The values in the table are computed ones: the lattice parameter a and heat capacity at 300 K of 10 crystals with the fluorite structure, from LDA runs in Quantum ESPRESSO 7.5.

| crystal | a (Å) | isobaric heat capacity at 300 K (J/(K·mol of atoms)) |
|---|---|---|
| CaF2 | 5.325 | 22 |
| CoSi2 | 5.274 | 21 |
| HgF2 | 5.462 | 24 |
| NbH2 | 4.494 | 10 |
| LaH2 | 5.559 | 13 |
| ScH2 | 4.684 | 10 |
| SrCl2 | 6.798 | 25 |
| CaCl2 | 6.517 | 25 |
| CdF2 | 5.308 | 23 |
| SrF2 | 5.664 | 23 |

There is a tendency in the table: a larger lattice parameter a mostly comes with a higher heat capacity at 300 K. Compare LaH2 with CdF2. Although LaH2 has a larger lattice parameter a (5.559 Å versus 5.308 Å), its heat capacity at 300 K is lower (13 J/(K·mol of atoms) versus 23 J/(K·mol of atoms)). Averaged over the 3 crystals that contain hydrogen, the heat capacity at 300 K is 11 J/(K·mol of atoms). For the remaining crystals the average is 23 J/(K·mol of atoms).